Computed mean nearest-neighbour distance and formation energy for crystals of space group C222

Here are the mean nearest-neighbour distance and formation energy of 10 crystals of space group C222, as obtained from PET-OMat-S calculations with UPET 0.3.1. Unlike the other columns, the mean atomic mass comes from the formula, not from the calculations.

```
crystal         mean nearest-neighbour distance (Å)  formation energy (eV/atom)  mean atomic mass (u)
Y2Sc5InN8                                    2.2677                       -1.59                  39.3
TiTaV2Si8                                    2.5076                       -0.49                  46.3
AlGa5P6                                      2.3823                       -0.46                  46.8
Nb3Si4As2                                    2.5934                       -0.42                  60.1
AlGa5As6                                     2.4873                       -0.36                  68.8
Sc3Ge2SbTe4Se4                               2.8141                       -0.74                  87.7
AlGa5Sb6                                     2.6916                       -0.14                  92.2
Ta3Si2Ge4                                    2.6238                       -0.29                  98.8
CdAuSn8                                      2.9388                        0.00                 125.9
CdNiBi8                                      2.8804                        0.09                 184.3
```

Y2Sc5InN8 sits at the low end with a mean nearest-neighbour distance of 2.2677 Å, and CdAuSn8 at the high end with 2.9388 Å. There is a tendency for the mean nearest-neighbour distance to be larger where the mean atomic mass is higher.

Ta3Si2Ge4 and Sc3Ge2SbTe4Se4 go against this: the mean atomic mass of Ta3Si2Ge4 is higher (98.8 u against 87.7 u), yet its mean nearest-neighbour distance is smaller (2.6238 Å against 2.8141 Å). Replacing one element by the next one down its group increases the mean nearest-neighbour distance at each step: AlGa5P6 2.3823 Å, AlGa5As6 2.4873 Å, AlGa5Sb6 2.6916 Å.